**Table of density and mean nearest-neighbour distance for crystals of three elements**

What follows are calculated density and mean nearest-neighbour distance for 18 crystals of three elements. I did the calculations in SIESTA 5.4.2 at the RPBE level. Keep in mind that the mean atomic mass is not a computed result. It is fixed by the composition.

```
crystal          structure  density (g/cm³)  mean nearest-neighbour distance (Å)  mean atomic mass (u)
Hg4Te3Se             P-43m            7.433                               2.7986                   158
La2CdPb               Amm2            7.159                               3.2841                   149
Os2BSb                P2_1           12.604                               2.2572                   128
TaNbMo                I4mm           11.643                               2.8001                   123
TaCo2Rh             P4/mmm           12.579                               2.6515                   100
Sc2GeTe4              Cmme            5.168                               2.9602                    96
Pt2BC2              I4/mmm           13.007                               1.7423                    85
TaVN                P4/nmm           11.409                               2.1501                    82
TaNbC2                Imm2           10.479                               2.2860                    74
SrHfO3              I4/mcm            7.295                               2.2150                    63
Fe2BSb                P2_1            6.929                               2.2031                    61
HfTi2N3               Immm            8.217                               2.1643                    53
HfVO4                P-4m2            7.507                               1.9870                    49
HfTiO4                  Pc            7.106                               1.9304                    48
InBP2                  R3m            4.053                               2.1614                    47
SrTiO3                Imma            4.888                               2.1317                    37
CaZrO3    cubic perovskite            4.121                               2.2550                    36
ZrSiO4                P321            2.396                               1.7760                    31
```

Of all the crystals here, La2CdPb has the largest mean nearest-neighbour distance, 3.2841 Å, and Pt2BC2 the smallest mean nearest-neighbour distance, 1.7423 Å. Where the mean atomic mass is higher, the mean nearest-neighbour distance is mostly larger as well. I'd point out Pt2BC2 and CaZrO3 as a counterexample. Pt2BC2 has a mean atomic mass of 85 u and CaZrO3 one of 36 u, while their mean nearest-neighbour distances are 1.7423 Å and 2.2550 Å, so the mean nearest-neighbour distance of Pt2BC2 is smaller. Keep in mind that volumes from RPBE tend to be a little larger than measured ones, which makes the densities slightly too low.